# Computed minimum optical phonon frequency, mean nearest-neighbour distance and maximum zone-centre phonon frequency without LO shift for crystals of space group P6_3/mmc

For 6 crystals of space group P6_3/mmc I have computed the minimum optical phonon frequency, mean nearest-neighbour distance and maximum zone-centre phonon frequency without LO shift with PET-OMAD-S+D3(BJ), using UPET 0.3.1. The results are collected in the table below. Unlike the other columns, the mean atomic mass requires no calculation of the kind described here, since it is fixed by the formula.

```
crystal,min. optical phonon at Γ (cm⁻¹),mean atomic mass (u),mean nearest-neighbour distance (Å),"max. phonon at Γ, no LO shift (cm⁻¹)"
GaCuO2,45,41,1.87,763.78
ScN,280,29,2.11,527.23
WS2,34,83,2.39,439.48
MoSe2,34,85,2.50,357.82
WSe2,30,114,2.51,312.74
BaO,69,77,2.57,278.01
```

The mean nearest-neighbour distance ranges from 1.87 Å for GaCuO2 to 2.57 Å for BaO. Sorted by mean nearest-neighbour distance, the crystals follow the sequence obtained by sorting by maximum zone-centre phonon frequency without LO shift, but read backwards.